For this report I calculated the mean nearest-neighbour distance, work function and surface energy of 16 films that contain platinum, using PBEsol in VASP 6.6.1, and the results are gathered in the table below.

| crystal | crystal structure | film | mean nearest-neighbour distance (Å) | work function (eV) | surface energy (J/m²) |
|---|---|---|---|---|---|
| NbPt2(010) | Immm | 7.9 Å | 2.7331 | 4.712 | 3.00 |
| PtRu3(111) | Cu3Au type | 8.8 Å | 2.6044 | 5.295 | 2.62 |
| CoPt(11-20) | WC type | 5.4 Å | 2.4391 | 5.049 | 2.43 |
| PtRh(10-10) | R-3m | 5.5 Å | 2.6122 | 5.275 | 2.40 |
| PtIrSiGe(010) | P2_1/m | 5.4 Å | 2.3791 | 4.791 | 1.89 |
| Pt2Si(100) | I4/mmm | 5.9 Å | 2.4172 | 5.121 | 1.79 |
| Ni2PtSi4(11-20) | R-3m | 7.3 Å | 2.2909 | 5.025 | 1.76 |
| PtIrGe2(100) | Pmn2_1 | 7.4 Å | 2.4366 | 4.811 | 1.75 |
| PtSi(001) | Pnma | 11.8 Å | 2.4050 | 4.768 | 1.72 |
| PdPtSi2(100) | Pmn2_1 | 8.8 Å | 2.3803 | 4.931 | 1.68 |
| NiPtGe2(010) | P2_1/m | 7.2 Å | 2.3653 | 4.747 | 1.54 |
| CdPt3(111) | Cu3Au type | 6.9 Å | 2.7655 | 5.183 | 1.51 |
| PdPtSi(100) | I-4m2 | 12.1 Å | 2.4125 | 5.065 | 1.47 |
| Pt2SiSn(100) | Pmn2_1 | 7.2 Å | 2.4334 | 4.682 | 1.41 |
| NiPtSiGe(110) | P4mm | 7.0 Å | 2.4173 | 4.836 | 0.92 |
| PdPtS2(110) | Pmm2 | 6.0 Å | 2.2501 | 5.467 | 0.73 |

In this table there is no clear relationship between the work function and the mean nearest-neighbour distance. The work function ranges from 4.682 eV for Pt2SiSn(100) up to 5.467 eV for PdPtS2(110). Averaged over the 4 crystals that contain germanium, the work function is 4.796 eV, compared with 5.048 eV for the rest.